**The lattice parameter a, Debye temperature, Poisson's ratio and product of resistivity and mean free path of crystals of space group P-62m**

None of the values in this table are measured. The lattice parameter a, Debye temperature, Poisson's ratio and product of resistivity and mean free path of these 8 crystals of space group P-62m come from PBEsol calculations carried out in the unnamed plane-wave code.

| crystal | a (Å) | elastic Debye temperature (K) | Poisson's ratio | resistivity × mean free path (×10⁻¹⁶ Ω m²) |
|---|---|---|---|---|
| NiRu2 | 4.5635 | 494.7 | 0.3051 | 7.093 |
| TaW2N3 | 4.9775 | 542.8 | 0.2800 | 7.558 |
| TaMo2N3 | 4.9815 | 634.0 | 0.2772 | 8.157 |
| Pt5Mo | 4.7845 | 268.7 | 0.3808 | 9.460 |
| Ta2MoN3 | 5.1462 | 505.1 | 0.3124 | 10.226 |
| Ta2WN3 | 5.1527 | 466.8 | 0.3142 | 11.819 |
| ScTi5 | 5.1425 | 421.8 | 0.2979 | 17.271 |
| Ta2VN3 | 5.0814 | 598.0 | 0.2602 | 25.139 |

- As a rule, the crystals with a larger product of resistivity and mean free path also have a larger lattice parameter a, though the rule is not strict.
- The tendency does not hold everywhere. Take Ta2VN3 and Ta2MoN3: Ta2VN3 has the larger product of resistivity and mean free path, 25.139 ×10⁻¹⁶ Ω m² against 10.226 ×10⁻¹⁶ Ω m², but its lattice parameter a of 5.0814 Å is smaller than the 5.1462 Å of Ta2MoN3.
- The product of resistivity and mean free path runs from 7.093 ×10⁻¹⁶ Ω m² for NiRu2 up to 25.139 ×10⁻¹⁶ Ω m² for Ta2VN3.